For 8 crystals of space group F-43m that contain tungsten, this entry gives Debye temperature and volume per atom as obtained from SevenNet-0 calculations in SevenNet 0.13.0.

```
crystal  elastic Debye temperature (K)  volume per atom (Å³)
TaW2Mo                           213.0                16.537
TiNiWMo                          285.5                14.627
TiTaW2                           190.3                16.610
NbCo4W                           338.3                12.468
BeWO4                            330.9                20.710
TaNbW2                           212.6                17.058
TaCoW2                           214.6                15.302
TaNbW4                           241.8                17.498
```

The volume per atom ranges from 12.468 Å³ for NbCo4W to 20.710 Å³ for BeWO4. No clear relation between volume per atom and Debye temperature appears in this table.